## Point defects in crystals that contain cobalt and their maximum gap near the Fermi level, change in volume per atom and distance to the site's neighbours

Each row is one of 8 point defects in crystals that contain cobalt, and the columns give its maximum gap near the Fermi level, change in volume per atom and distance to the site's neighbours as calculated with PBEsol using VASP.

```
crystal     crystal structure                                                             defect  max. gap near the Fermi level (eV)  change in volume (%)  mean distance to neighbours (Å)
VCoSi                   I-4m2                    12.5% Ni, −1% biaxial strain in the (001) plane                               0.564                  0.21                             2.33
NbCoPb           half-Heusler                                         Mo-doped, cell of 24 atoms                               0.898                 -0.42                             2.56
CoSbS                   P2_13                                         Cl-doped, cell of 24 atoms                               0.374                  1.12                             2.45
Na3In2CoO6               C2/m                                                            5.56% N                               0.680                  0.48                             1.83
Y2CoAgSb2                 R3m                                                             25% Pt                               0.480                 -0.40                             2.82
ZrCoBi           half-Heusler                                         Pb-doped, cell of 24 atoms                               0.937                  0.13                             2.68
NaYCo4O8                F-43m                                         Mn-doped, cell of 28 atoms                               0.490                  0.84                             1.93
TiCoSb                    R3m  Ge-doped, −2% biaxial strain in the (111) plane, cell of 24 atoms                               1.003                 -0.60                             2.45
```

As a rule, the larger the maximum gap near the Fermi level, the smaller the change in volume per atom, though not without exceptions. Not every pair follows this. For Na3In2CoO6 with 5.56% N and Y2CoAgSb2 with 25% Pt the maximum gap near the Fermi level is 0.680 eV and 0.480 eV, and the change in volume per atom is 0.48 % and -0.40 %, so Na3In2CoO6 with 5.56% N has the larger maximum gap near the Fermi level but the larger change in volume per atom.